Calculated density of states near the Fermi level and net spin moment per atom of crystals of space group Fmm2

Below are 6 crystals of space group Fmm2 with their density of states near the Fermi level and net spin moment per atom. The values come from calculations with PBEsol, run in SIESTA. The crystal structures were relaxed beforehand with a different method, PBE. The mean atomic mass comes from the formula, not from the calculations.

```
crystal    mean atomic mass (u)  DOS within 0.2 eV of the Fermi level (states/eV per atom)  net moment per atom (μB)
CoPd3B2                    66.6                                                      0.630                     0.192
CoNi3B2                    42.8                                                      0.729                     0.149
FeNi3B2                    42.3                                                      0.801                     0.365
Fe2CoNiB2                  41.8                                                      0.947                     0.824
Fe3CoB2                    41.3                                                      0.734                     1.090
Mn3CoB2                    40.9                                                      1.123                     0.461
```

The net spin moment per atom and the mean atomic mass tend to move in opposite directions. A larger net spin moment per atom mostly goes with a lower mean atomic mass. Compare CoPd3B2 and CoNi3B2. CoPd3B2 has a larger net spin moment per atom, 0.192 μB against 0.149 μB. Yet its mean atomic mass is higher, 66.6 u against 42.8 u.

The net spin moment per atom is largest for Fe3CoB2 (1.090 μB) and smallest for CoNi3B2 (0.149 μB). Mean net spin moment per atom of the 3 crystals that contain iron: 0.760 μB. Mean net spin moment per atom of the others: 0.267 μB.